The table below lists the shear modulus, mean nearest-neighbour distance and density of 9 crystals of space group Cm that contain sulfur, all calculated with PET-MAD-S 1.6+D3(BJ) in UPET 0.3.1.

| crystal | shear modulus (GPa) | mean nearest-neighbour distance (Å) | density (g/cm³) |
|---|---|---|---|
| Li6La2SeC2S | 46.9 | 2.3505 | 4.214 |
| TiMo3Se2S6 | 26.9 | 2.4225 | 5.077 |
| In6Te2SeS3 | 14.8 | 2.6236 | 5.212 |
| ZrSnSe3S | 19.1 | 2.6462 | 5.215 |
| PtSn3Se2S6 | 24.5 | 2.5208 | 5.534 |
| Sb4TeSe3S2 | 13.6 | 2.7499 | 5.588 |
| Mo3Se2S4 | 34.2 | 2.4295 | 5.645 |
| NbReMoS6 | 33.4 | 2.4024 | 5.785 |
| Hf4PtSe2S8 | 21.6 | 2.5103 | 6.553 |

- Among these crystals, Li6La2SeC2S has the highest shear modulus (46.9 GPa). The lowest value, 13.6 GPa, is found for Sb4TeSe3S2.
- As a general pattern, the mean nearest-neighbour distance tends to be smaller where the shear modulus is higher. Some crystals may not follow it.
- Looking closely, ZrSnSe3S and In6Te2SeS3 do not fit the pattern. The shear modulus is 19.1 GPa for ZrSnSe3S and 14.8 GPa for In6Te2SeS3, while the mean nearest-neighbour distance is 2.6462 Å for ZrSnSe3S and 2.6236 Å for In6Te2SeS3, so the mean nearest-neighbour distance of ZrSnSe3S is larger.